Fermi velocities for a set of crystals that contain aluminium

Below are the Fermi velocities for 11 crystals that contain aluminium, calculated with WC as implemented in FLEUR. The crystal structures were relaxed beforehand with PBEsol. Unlike the other columns, the mean atomic mass is simply worked out from the formula.

| crystal | mean atomic mass (u) | mean Fermi velocity (×10⁵ m/s) |
|---|---|---|
| TiAlCoPt (Pmmm) | 82.2 | 2.681 |
| AlCuIr (half-Heusler) | 94.2 | 4.954 |
| Al2CoCu (P4/mmm) | 44.1 | 4.637 |
| AlAg3 (Cu3Au type) | 87.6 | 12.048 |
| AlRu2W (Heusler) | 103.2 | 2.435 |
| Al2CoIr (Heusler) | 76.3 | 3.460 |
| VAl2 (P6/mmm) | 35.0 | 2.411 |
| TaAl3 (I4/mmm) | 65.5 | 3.490 |
| TiAl (P4/mmm) | 37.4 | 3.742 |
| TiAlRu2 (Heusler) | 69.2 | 3.392 |
| AlAs (rock salt) | 51.0 | 7.362 |

Looking at the Fermi velocity, the extremes are AlAg3 at 12.048 ×10⁵ m/s and VAl2 at 2.411 ×10⁵ m/s. Sorting by mean atomic mass tells little about the Fermi velocity here, as the two do not appear to be related.